Comparing surface energy and ionisation energy among films with (010) faces that contain oxygen

The table summarizes PBE results from VASP 6.6.1 for the surface energy and ionisation energy of 9 films with (010) faces that contain oxygen.

| crystal | crystal structure | film | surface energy (J/m²) | ionisation energy (eV) |
|---|---|---|---|---|
| CaV2O6(010) | C2/m | 3.7 Å | 0.340 | 7.225 |
| NbVO5(010) | Cm | 3.7 Å | 0.433 | 6.869 |
| TaVO5(010) | P2_1/m | 9.4 Å | 0.615 | 6.426 |
| BiSbO4(010) | Cmmm | 3.7 Å | 0.683 | 6.167 |
| TiO2(010) | Pbcn | 5.6 Å | 0.763 | 7.316 |
| La2NiSnO6(010) | P2_1/c | 5.8 Å | 0.940 | 4.529 |
| Sr2HfO4(010) | Pbam | 10.3 Å | 1.094 | 4.335 |
| Ge2N2O(010) | Cmc2_1 | 8.8 Å | 1.443 | 6.582 |
| HfO2(010) | Pca2_1 | 15.2 Å | 1.796 | 7.050 |

- Of all entries, HfO2(010) shows the highest surface energy, 1.796 J/m², and CaV2O6(010) the lowest, 0.340 J/m².
- Knowing the surface energy of a crystal here tells us little about its ionisation energy.
- The mean surface energy is 0.463 J/m² among the 3 crystals that contain vanadium and 1.120 J/m² among the rest.